**Calculated electron affinity, band gap and ionisation energy of single layers**

For 10 single layers, we calculated the electron affinity, band gap and ionisation energy with r2SCAN+D4, using VASP. The results are collected in the table below. Prior to these calculations, the structures were relaxed with PBEsol.

```
crystal    electron affinity (eV)  band gap (eV)  ionisation energy (eV)
SbAsTeSe2                    4.72            0.6                     5.4
InSe                         4.09            2.2                     6.3
Sb2S3                        4.08            1.4                     5.5
BePS3                        3.79            2.5                     6.3
GaSe                         3.51            2.6                     6.1
AlN                          2.13            3.4                     5.6
AlBN2                        1.67            3.8                     5.5
AlB3N4                       1.18            4.6                     5.8
AlHO2                        0.97            5.1                     6.1
BN                           0.79            5.2                     6.0
```

Among these crystals, SbAsTeSe2 has the largest electron affinity, 4.72 eV, and BN the smallest, 0.79 eV. In general, the band gap is smaller where the electron affinity is larger, with some exceptions. An example that departs from the trend is InSe. Its electron affinity of 4.09 eV lies above the 4.08 eV of Sb2S3, yet its band gap is larger: 2.2 eV against 1.4 eV. A mean electron affinity of 1.21 eV is found for the 3 crystals that contain boron, compared with 3.33 eV for the rest.